**Calculated density and volume per atom for crystals that contain carbon**

Here we list density and volume per atom for 13 crystals that contain carbon. The calculations used PBE and were run in CP2K. Mean atomic mass comes from the chemical formula, not from the calculations.

| crystal | density (g/cm³) | volume per atom (Å³) | mean atomic mass (u) |
|---|---|---|---|
| Ta4WMoC6 (P3m1) | 13.76 | 10.82 | 89.64 |
| TaNb2CN2 (Pm) | 9.55 | 11.79 | 67.80 |
| ZrTaC2 (R-3m) | 10.22 | 12.03 | 74.05 |
| Hf2CN (Cm) | 13.21 | 12.04 | 95.75 |
| MoC (P6_3mc) | 7.39 | 12.13 | 53.98 |
| Zr4C3N (Pm-3m) | 6.75 | 12.76 | 51.87 |
| Si3GeC2 (I-4m2) | 3.73 | 13.41 | 30.15 |
| Y2CO (R-3m) | 5.55 | 15.39 | 51.46 |
| Zr2AlC (P6_3/mmc) | 5.28 | 17.40 | 55.36 |
| MgSc6CdC2 (Fm-3m) | 3.70 | 19.31 | 43.05 |
| VSnPbC (Pmm2) | 7.01 | 23.02 | 97.22 |
| Sn3C (R3m) | 6.24 | 24.50 | 92.04 |
| K2PdC2 (P-3m1) | 2.79 | 24.82 | 41.73 |

Sorting by density roughly reverses the order by volume per atom. Crystals with a higher density mostly have a smaller volume per atom. The trend does not hold for VSnPbC and Si3GeC2. Density: 7.01 g/cm³ for VSnPbC, 3.73 g/cm³ for Si3GeC2. Volume per atom: 23.02 Å³ for VSnPbC, 13.41 Å³ for Si3GeC2. So VSnPbC has the higher density, but its volume per atom is larger. The atoms of VSnPbC take up more room than those of Si3GeC2. Yet VSnPbC is the denser one. The reason is mass. The mean atomic mass of VSnPbC is 97.22 u, against 30.15 u for Si3GeC2. Compare Si3GeC2 (density 3.73 g/cm³, volume per atom 13.41 Å³) with MgSc6CdC2 (density 3.70 g/cm³, volume per atom 19.31 Å³). The density is close, the volume per atom is clearly different. These calculations do not show whether all of these crystals can be made. Some exist only on paper.